I calculated the longitudinal speed of sound, minimum optical phonon frequency and elastic constant C11 of 15 crystals that contain cadmium with PET-MAD-S 1.6, using UPET, and collect the results in the table below.

| crystal | structure | longitudinal speed of sound (km/s) | min. optical phonon at Γ (cm⁻¹) | C11 (GPa) |
|---|---|---|---|---|
| Al3Ga3Cd2 | P-4m2 | 3.8 | 43.7 | 94.76 |
| AlCd2AgSe4 | I-42m | 3.7 | 35.2 | 65.88 |
| Cd4PbS5 | I4/mmm | 4.2 | 38.6 | 106.25 |
| CdAg2SiSe4 | I-4 | 3.5 | 19.2 | 63.07 |
| ZnCdTeSe | P3m1 | 3.6 | 37.9 | 73.97 |
| Cd3TeSeS | P3m1 | 3.5 | 30.0 | 70.63 |
| CdS2 | Pa-3 | 4.6 | 55.8 | 96.43 |
| CdSnPbSe3 | P3m1 | 3.4 | 46.0 | 78.33 |
| CdSnN2 | R3m | 5.0 | 72.6 | 185.60 |
| Hf3CdN4 | Pm-3m | 5.9 | 112.0 | 483.25 |
| SrCdF4 | P4/mmm | 4.9 | 114.1 | 135.65 |
| CdSiAs2 | R3m | 4.3 | 53.7 | 84.96 |
| CaCdPF | P4/nmm | 4.5 | 53.9 | 123.30 |
| ZrCdN2 | P3m1 | 5.8 | 72.6 | 306.27 |
| HfCdMoO6 | P312 | 5.2 | -39.6 | 270.67 |

- As a rule, though not without exception, a crystal with a higher longitudinal speed of sound also has a higher elastic constant C11 here.
- The trend breaks down for AlCd2AgSe4 relative to CdSnPbSe3. Its longitudinal speed of sound is higher, at 3.7 km/s against 3.4 km/s, but its elastic constant C11 is lower, at 65.88 GPa against 78.33 GPa.
- The longitudinal speed of sound ranges from 3.4 km/s for CdSnPbSe3 to 5.9 km/s for Hf3CdN4.

The table reports imaginary phonon frequencies with a negative sign. As I interpret them, these frequencies mean that the structure is not stable in this form.